**Point defects in crystals that contain aluminium: distance to the site's neighbours and change in volume per atom**

Below are 10 point defects in crystals that contain aluminium. For each one, the table shows the distance to the site's neighbours and change in volume per atom that come out of our PBEsol calculations in VASP.

| crystal | crystal structure | defect | mean distance to neighbours (Å) | change in volume (%) |
|---|---|---|---|---|
| Al2In2AsN3 | Pm | 8.33% O | 1.82 | 0.887 |
| AlF3 | R-3c | Ga-doped, cell of 32 atoms | 1.88 | 0.899 |
| MgAlInO4 | R3m | Na-doped, cell of 28 atoms | 2.15 | 2.242 |
| Al2CdSnO6 | P-3m1 | Bi-doped, cell of 40 atoms | 2.32 | -1.236 |
| Al2CS | R3m | P-doped, cell of 28 atoms | 2.33 | 3.091 |
| Al2Ga2PN3 | P3m1 | Si-doped, cell of 32 atoms | 2.34 | -0.190 |
| Al4GaAs5 | Cm | 25% Cd | 2.61 | 3.411 |
| Al10WMo | P312 | 10% Zn | 2.77 | -0.365 |
| Zn3Al5 | P2/m | Sn-doped, cell of 32 atoms | 2.92 | 2.871 |
| ZrHf3Al2N2 | P3m1 | 12.5% Ga | 3.05 | -0.211 |

If we scan the change in volume per atom column, Al4GaAs5 with 25% Cd comes out on top and Bi-doped Al2CdSnO6 ends up at the bottom. We find no clear link between change in volume per atom and distance to the site's neighbours across this table.